Here we look at 14 point defects in crystals that contain selenium. For each one, the distance to the site's neighbours, change in volume per atom and density of states near the Fermi level were computed with rev-vdW-DF2, using VASP, and the results are collected in the table.

\begin{tabular}{lrrrrr}
\hline
crystal & crystal structure & defect & mean distance to neighbours (Å) & change in volume (\%) & DOS within 0.4 eV of the Fermi level (states/eV per atom) \\
\hline
TaWTe2Se2 & P3m1 & 25\% N, +2\% biaxial strain in the (0001) plane & 2.1449 & -6.099 & 0.456 \\
Pt4Se7S & Pm & Fe-doped, cell of 24 atoms & 2.3805 & -2.310 & 0.368 \\
FeCuSe2 & P4/nmm & 25\% Co & 2.4745 & 0.103 & 0.892 \\
PtSnSe4 & P-3m1 & W-doped, cell of 24 atoms & 2.5419 & -2.566 & 0.336 \\
ZrHf3Te4Se4 & P3m1 & As-doped, cell of 36 atoms & 2.6505 & -0.565 & 0.268 \\
TiSe2 & CdI2 type & Zr-doped, cell of 27 atoms & 2.6559 & 2.076 & 0.357 \\
Pt2Se3S & P3m1 & 8.33\% Br & 2.6762 & 1.869 & 0.329 \\
ZrPt2Se6 & P-3m1 & Hf-doped, cell of 36 atoms & 2.6799 & 0.060 & 0.201 \\
GaIn2SeS3 & P3m1 & Cd-doped, cell of 28 atoms & 2.7133 & -0.895 & 0.328 \\
TaWSe4 & P-6m2 & Sb-doped, cell of 24 atoms & 2.7266 & 4.127 & 0.524 \\
TaMoTe2Se2 & P3m1 & In-doped, cell of 24 atoms & 2.8496 & 3.074 & 0.684 \\
TiMo3Te5Se3 & P3m1 & Bi-doped, cell of 36 atoms & 2.8984 & 1.340 & 0.341 \\
Nb2W2SeS7 & P3m1 & 14.3\% Sb & 3.0116 & 3.018 & 0.325 \\
Pt2SnSe6 & P-3m1 & 16.7\% Sb & 3.1710 & 2.998 & 0.372 \\
\hline
\end{tabular}

In this table, distance to the site's neighbours and change in volume per atom tend to move in the same direction, with a larger distance to the site's neighbours in most cases pairing with a larger change in volume per atom. Cd-doped GaIn2SeS3 and FeCuSe2 with 25% Co run against this tendency. Cd-doped GaIn2SeS3 has the larger distance to the site's neighbours of the two (2.7133 Å and 2.4745 Å), while its change in volume per atom is smaller (−0.895 % and 0.103 %). The largest distance to the site's neighbours belongs to Pt2SnSe6 with 16.7% Sb (3.1710 Å), the smallest to TaWTe2Se2 with 25% N (2.1449 Å).